Poisson's ratio and lattice parameter a of crystals of space group Pmmm that contain aluminium

This table holds calculated Poisson's ratio and lattice parameter a for 8 crystals of space group Pmmm that contain aluminium. The method is SevenNet-l3i5, the program SevenNet.

| crystal | Poisson's ratio | a (Å) |
|---|---|---|
| AlCuAgPt | 0.3799 | 3.613 |
| Ti2TaNbAl12 | 0.3689 | 3.846 |
| Al8Co3Ni5 | 0.3553 | 2.873 |
| Al4CoNi2Ir | 0.3583 | 2.945 |
| Ti2AlCu | 0.3583 | 2.818 |
| Al8Co3Ir5 | 0.3364 | 2.948 |
| TiTaAl2 | 0.3939 | 2.845 |
| Al4CoNi2Cu | 0.3713 | 2.848 |

Across this table, lattice parameter a and Poisson's ratio are not clearly related. The highest Poisson's ratio in the table belongs to TiTaAl2, 0.3939, the lowest to Al8Co3Ir5, 0.3364.